Calculated Young's modulus, elastic constant C33 and elastic constant C44 of crystals that contain nickel

Using MACE-MPA-0 in MACE, we calculated the Young's modulus, elastic constant C33 and elastic constant C44 of 6 crystals that contain nickel, and the results are collected in the table below. Unlike the other columns, the mean atomic mass was not calculated but simply read off the chemical formula.

| crystal | structure | mean atomic mass (u) | Young's modulus (GPa) | C33 (GPa) | C44 (GPa) |
|---|---|---|---|---|---|
| Co2NiPt | R3m | 92.9 | 253.87 | 346.3 | 84.56 |
| FeNi2TeO6 | R3 | 39.7 | 175.33 | 293.4 | 54.18 |
| ZnNiBi2 | P-3m1 | 135.5 | 72.59 | 99.5 | 35.57 |
| CoNi6Sn | P4/mmm | 66.2 | 224.57 | 249.3 | 111.11 |
| NiPd2RuGe2 | P-4m2 | 86.3 | 91.17 | 236.9 | 32.70 |
| Ni2MoSi3 | R3m | 49.6 | 132.83 | 228.7 | 79.64 |

For elastic constant C44, CoNi6Sn sits at the upper end of the table with 111.11 GPa and NiPd2RuGe2 at the lower end with 32.70 GPa. On the whole, crystals with a higher elastic constant C44 also have a higher Young's modulus, though the rule is not strict. The trend is not without exceptions. The elastic constant C44 of ZnNiBi2 is higher than that of NiPd2RuGe2, 35.57 GPa compared with 32.70 GPa, but the Young's modulus of ZnNiBi2 is lower: 72.59 GPa against 91.17 GPa.